A table of band gap and effective electron mass for crystals that contain magnesium

Using PBEsol in GPAW, we obtained the band gap and effective electron mass of 8 crystals that contain magnesium. The table shows them.

| crystal | structure | band gap (eV) | electron mass (mₑ) |
|---|---|---|---|
| Mg6Zn4CdHgO12 | P1 | 1.1 | 0.246 |
| MgHfAl2O6 | P4/mmm | 2.1 | 0.353 |
| Lu2MgO4 | I4/mmm | 3.2 | 0.336 |
| Mg2ZnCdSe2S2 | Cmm2 | 1.8 | 0.166 |
| Mg2Zn3CdO6 | R3 | 1.2 | 0.203 |
| Mg3CdSn2O8 | Imm2 | 2.0 | 0.264 |
| Mg2AlTlCl8 | Cmmm | 3.2 | 0.655 |
| MgSO4 | I-4 | 5.6 | 5.837 |

The effective electron mass is largest for MgSO4, at 5.837 mₑ, and smallest for Mg2ZnCdSe2S2, at 0.166 mₑ. Crystals with a larger effective electron mass tend to have a larger band gap. Mg6Zn4CdHgO12 and Mg2ZnCdSe2S2 go against this trend. The effective electron mass of Mg6Zn4CdHgO12 is larger (0.246 mₑ against 0.166 mₑ). Yet its band gap is smaller: 1.1 eV against 1.8 eV.